## Calculated Debye temperature and density across crystals of space group R3m that contain carbon

We calculated the Debye temperature and density of 12 crystals of space group R3m that contain carbon. The method was PET-OMAD-S, and the program was UPET. The results fill the table below.

```
crystal      elastic Debye temperature (K)  density (g/cm³)
HfTaC                                227.2             13.9
ZrHfC                                268.0              9.4
TaNbC2                               373.8              9.0
HfVWC2                               460.7             12.3
Ta3Al2Si2C3                          464.2              9.0
ZrVWC2                               484.0              9.7
ZrSiC2                               492.8              4.5
Ta5Nb3C8                             520.2             12.1
ScNbCS                               578.5              5.4
ZrMoCN                               632.2              8.0
TiMoCN                               732.8              7.2
Si7SnC8                              925.8              3.9
```

HfTaC has the highest density in the table, at 13.9 g/cm³. Si7SnC8 has the lowest, at 3.9 g/cm³. Sort the crystals by Debye temperature, and the density mostly falls as you go. The tendency does not hold for Ta5Nb3C8 and TaNbC2. With 520.2 K against 373.8 K, Ta5Nb3C8 has the higher Debye temperature, but with 12.1 g/cm³ against 9.0 g/cm³, its density is higher. 3 crystals in the table contain hafnium. Their mean density is 11.9 g/cm³. For the rest, it is 7.6 g/cm³.

One caution applies. Some of these crystals exist only on paper, and calculations like these do not reveal which ones can be made.